Calculated density and minimum direct gap of crystals of space group P6_3/mmc

The table below lists the density and minimum direct gap of 12 crystals of space group P6_3/mmc, all of which were calculated with PBEsol+D3 in GPAW 26.7.0.

| crystal | density (g/cm³) | minimum direct gap (eV) |
|---|---|---|
| Li3P | 1.5 | 2.025 |
| Li3As | 2.6 | 1.914 |
| Li3Sb | 3.2 | 1.956 |
| KZnP | 3.2 | 0.966 |
| C | 3.6 | 4.931 |
| NaBeSb | 3.9 | 1.578 |
| GaS | 4.0 | 1.591 |
| Li3Bi | 4.8 | 1.071 |
| GaSe | 5.2 | 0.823 |
| InSe | 5.7 | 0.376 |
| InTe | 5.9 | 0.313 |
| InCuO2 | 6.5 | 0.761 |

- The calculated density reaches its largest value for InCuO2, namely 6.5 g/cm³, and its smallest for Li3P, namely 1.5 g/cm³.
- On the whole, the density is lower where the minimum direct gap is larger, even if not every pair of crystals follows this pattern.
- An exception to the trend appears when C is compared with Li3As. The minimum direct gap of C, 4.931 eV, is larger than that of Li3As, 1.914 eV, and still its density is higher, 3.6 g/cm³ against 2.6 g/cm³.
- In Li3P 1.5 g/cm³, Li3As 2.6 g/cm³, Li3Sb 3.2 g/cm³, Li3Bi 4.8 g/cm³, where only one element changes from one member of its group to the next, the density becomes larger step by step.